Calculations with LDA in SIESTA gave the band gap, effective hole mass and effective electron mass of the 6 crystals that contain silver in this table. All crystal structures had first been relaxed with HSE06. Only the mean atomic mass is taken from the formula. The calculations do not supply it.

```
crystal             mean atomic mass (u)  band gap (eV)  hole mass (mₑ)  electron mass (mₑ)
Cu3AgSb4S8 (Pm)                    65.13            0.8            2.13                 0.4
CuAg3Sb4S8 (Pm)                    70.67            0.9            1.63                 0.4
Ag2GeS3 (Cmc2_1)                   64.09            0.5            0.88                 0.1
CuAgSb2S4 (Pmn2_1)                 67.90            0.8            0.86                 0.3
Mg2AlAgS4 (Ama2)                   38.96            1.4            0.69                 0.2
AlGaAg2Se4 (I-4)                   78.54            0.7            0.25                 0.1
```

Crystals with a larger effective electron mass mostly have a larger effective hole mass. The tendency does not hold for Mg2AlAgS4 against Ag2GeS3. With an effective electron mass of 0.2 mₑ against 0.1 mₑ, Mg2AlAgS4 still has an effective hole mass of 0.69 mₑ, which is smaller than the 0.88 mₑ of Ag2GeS3. Averaged over the 3 crystals that contain antimony, the effective electron mass is 0.4 mₑ, against 0.1 mₑ for the others. As a rule, LDA band gaps are smaller than measured band gaps.